Computed net spin moment per atom and band gap for crystals that contain cobalt

This table holds net spin moment per atom and band gap for 12 crystals that contain cobalt, all calculated in VASP at the PBEsol+U level. All structures were relaxed with PBEsol before these calculations.

```
crystal          structure  net moment per atom (μB)  band gap (eV)
GdCo5               P6/mmm                     2.316           0.00
GdCo3Ni2              Cmmm                     1.975           0.00
CoF2                rutile                     1.000           3.50
MgCoO2              Pmn2_1                     0.745           1.20
CoPdTeO                R3m                     0.671           0.00
SrCoO3    cubic perovskite                     0.651           0.00
Li2CoCl4              Cmmm                     0.428           2.55
CoCuF8                  C2                     0.400           0.35
Sr2VCoO6            P4/mmm                     0.199           0.00
CoHg3O4                 Pm                     0.000           0.00
ZnCoTe2              P-4m2                     0.000           1.26
Zn3CoO4                 Pm                     0.000           1.25
```

The table gives no clear connection between band gap and net spin moment per atom.